## Table of mean nearest-neighbour distance and net spin moment per atom for crystals that contain cobalt

The following entries cover 12 crystals that contain cobalt. Their mean nearest-neighbour distance and net spin moment per atom are calculated values, obtained with r2SCAN in VASP 6.6.1. The column of mean atomic mass is fixed by the formula of each crystal and is not a computed result.

```
crystal   structure  mean nearest-neighbour distance (Å)  net moment per atom (μB)  mean atomic mass (u)
MnCoPd6      P4/mmm                               2.7260                      1.03                 94.05
CoPd         P4/mmm                               2.6451                      1.20                 82.68
CoCuMo2        P3m1                               2.5957                      0.35                 78.59
Co6NiAg       P-6m2                               2.4668                      1.46                 65.02
Co3NiGe2         Pm                               2.3648                      0.44                 63.46
CoCu3      P6_3/mmc                               2.5218                      0.43                 62.39
CdCo3N        Pm-3m                               2.0719                      0.75                 60.64
Mn3GaCo4     P4/mmm                               2.4485                      1.52                 58.78
FeCo        WC type                               2.4790                      2.32                 57.39
VCo       CsCl type                               2.5020                      0.99                 54.94
Co2GeO4      spinel                               1.8640                      0.86                 36.36
BeCo      CsCl type                               2.2286                      0.21                 33.97
```

The values give no sign of a systematic link between the mean nearest-neighbour distance and the net spin moment per atom. At one end of the range stands FeCo, with a net spin moment per atom of 2.32 μB. At the other stands BeCo, with 0.21 μB. The mean nearest-neighbour distances of FeCo and VCo, 2.4790 Å and 2.5020 Å, are nearly equal, whereas their net spin moments per atom, 2.32 μB and 0.99 μB, are distinctly apart.